## Crystals that contain titanium, density, volume per atom and formation energy

For 9 crystals that contain titanium I calculated the density, volume per atom and formation energy with PET-OMAD-S, running the calculations in UPET. The table lists the results. The column with the mean atomic mass comes from the formulas, not from the calculations.

| crystal | structure | mean atomic mass (u) | density (g/cm³) | volume per atom (Å³) | formation energy (eV/atom) |
|---|---|---|---|---|---|
| HfTi3Si4 | Pmmm | 54.30 | 6.040 | 14.93 | −0.5778 |
| TiTa | R-3m | 114.41 | 10.943 | 17.36 | 0.1363 |
| ZrTi7N8 | P2/m | 33.65 | 5.817 | 9.61 | −1.9415 |
| Ti2CN | R-3m | 30.44 | 5.287 | 9.56 | −1.5001 |
| Ti5NbC3 | P31m | 40.92 | 5.192 | 13.09 | −0.6930 |
| TiTaSi3Ge | C2 | 64.28 | 7.372 | 14.48 | −0.5675 |
| TiSnSe4 | Imma | 80.41 | 5.581 | 23.92 | −0.6904 |
| Ti2Si3Ge | Aem2 | 42.10 | 4.866 | 14.37 | −0.4343 |
| HfTi3N2 | Amm2 | 58.35 | 7.569 | 12.80 | −1.4441 |

As a rule, the volume per atom is larger where the formation energy is higher, though not in every case. Against this tendency, the volume per atom of Ti2Si3Ge (14.37 Å³) is smaller than that of TiSnSe4 (23.92 Å³), although Ti2Si3Ge has a higher formation energy (−0.4343 eV/atom against −0.6904 eV/atom). I find the highest formation energy for TiTa (0.1363 eV/atom) and the lowest formation energy for ZrTi7N8 (−1.9415 eV/atom). Ti5NbC3 and TiSnSe4 show how far apart the volume per atom can be at nearly equal formation energy: −0.6930 eV/atom and −0.6904 eV/atom for the formation energy, 13.09 Å³ and 23.92 Å³ for the volume per atom.